### Computed maximum atomic spin moments of crystals that contain vanadium

Here are 9 crystals that contain vanadium with their maximum atomic spin moments, calculated with WC using GPAW. The crystal structures were relaxed with r2SCAN before these calculations. Keep in mind that the mean atomic mass comes from the formula, not from the calculations.

| crystal | structure | mean atomic mass (u) | max. spin moment of an atom (μB) |
|---|---|---|---|
| VAg8 | I4/mmm | 101.54 | 2.5 |
| VSe | Cmcm | 64.96 | 2.2 |
| Hf2NbVO8 | Cmm2 | 52.40 | 1.7 |
| CsVMo2O8 | P-3m1 | 41.98 | 1.5 |
| HfVW2O8 | P-4m2 | 60.43 | 1.3 |
| TiV3O8 | Cm | 27.39 | 1.1 |
| VO2 | P4_2/mnm | 27.65 | 1.0 |
| ZrHf2VO8 | Cmmm | 52.26 | 1.0 |
| HfTi2VO8 | P-4m2 | 37.76 | 0.9 |

There is a tendency for a larger maximum atomic spin moment to come with a higher mean atomic mass. TiV3O8 and HfTi2VO8 go the other way. The maximum atomic spin moment is 1.1 μB for TiV3O8 and 0.9 μB for HfTi2VO8, so larger for TiV3O8, but the mean atomic mass of TiV3O8 is lower, 27.39 u against 37.76 u. In terms of maximum atomic spin moment, the range runs from 0.9 μB for HfTi2VO8 up to 2.5 μB for VAg8.